We ran LDA in VASP 6.6.1 on 10 crystals that contain tellurium. What came out is the density of states near the Fermi level and Fermi velocity you see in the table. The geometries here were relaxed with PBE+D3(BJ) first. These calculations used them as they were. One column doesn't come from the calculations: the mean atomic mass. You get that from the formula.

| crystal | structure | DOS within 0.2 eV of the Fermi level (states/eV per atom) | mean Fermi velocity (×10⁵ m/s) | mean atomic mass (u) |
|---|---|---|---|---|
| VTeSe | P3m1 | 0.90 | 2.682 | 86 |
| VTe2 | CdI2 type | 0.90 | 2.900 | 102 |
| TiTe2 | CdI2 type | 0.49 | 4.470 | 101 |
| NiTeSe | P3m1 | 0.48 | 5.707 | 88 |
| CuTe | Pmmn | 0.37 | 6.807 | 96 |
| PtTeSe | P3m1 | 0.35 | 5.490 | 134 |
| ZrTe2 | CdI2 type | 0.34 | 5.430 | 115 |
| PtTeS | P3m1 | 0.27 | 5.015 | 118 |
| HfTeSe | P3m1 | 0.25 | 4.259 | 128 |
| HfTeS | P3m1 | 0.25 | 4.006 | 113 |

Now compare the density of states near the Fermi level with the mean atomic mass. A higher density of states near the Fermi level mostly comes with a lower mean atomic mass. Here's an exception. The density of states near the Fermi level of PtTeSe, 0.35 states/eV per atom, is higher than the 0.25 states/eV per atom of HfTeS. Even so, the mean atomic mass of PtTeSe is higher: 134 u, where HfTeS has 113 u. Same thing with VTe2 and NiTeSe. Look at density of states near the Fermi level first. VTe2 is at 0.90 states/eV per atom and NiTeSe is at 0.48 states/eV per atom, so VTe2 has the higher density of states near the Fermi level. Now mean atomic mass. VTe2 is at 102 u and NiTeSe is at 88 u. So the mean atomic mass of VTe2 is higher.